**The density and lattice parameter a of crystals of space group R-3**

The values in the table below are the density and lattice parameter a of 9 crystals of space group R-3, calculated with CHGNet 0.3.0+D3(BJ) using the chgnet package. I included the mean atomic mass, though it comes from the formula alone and not from the calculations.

```
crystal    density (g/cm³)   a (Å)  mean atomic mass (u)
AsI3                   5.1  7.0710                113.91
PI3                    4.5  7.0708                102.92
ZrHf2S6                5.3  6.2528                 71.17
Ba2LaRuO6              6.4  6.1032                 61.06
In2O3                  6.7  5.5883                 55.53
La4Ti3O12              6.4  5.5589                 46.91
LiNbO3                 4.4  5.2255                 29.57
Ga2O3                  6.0  5.0682                 37.49
Al2O3                  3.8  4.8258                 20.39
```

The highest density belongs to In2O3 and the lowest density belongs to Al2O3, with values of 6.7 g/cm³ and 3.8 g/cm³. In this set of crystals, knowing the density tells you little about the mean atomic mass. With each step down the group for the one element that changes, the density increases, as the series Al2O3 3.8 g/cm³, Ga2O3 6.0 g/cm³, In2O3 6.7 g/cm³ shows.